Below you'll find 6 crystals that contain fluorine with their minimum direct gap and elastic constant C44. These are calculated values. The method was WC, run in ABINIT 10.8.3.

```
crystal         structure  minimum direct gap (eV)  C44 (GPa)
BaF2             fluorite                    7.028      26.45
MgAgF3   cubic perovskite                    2.547      31.82
CaF2             fluorite                    7.640      33.22
KMgF3    cubic perovskite                    7.440      44.82
RbMgF3   cubic perovskite                    7.282      49.17
CsMgF3   cubic perovskite                    6.858      50.93
```

In this set, the minimum direct gap doesn't follow the elastic constant C44 in any clear direction.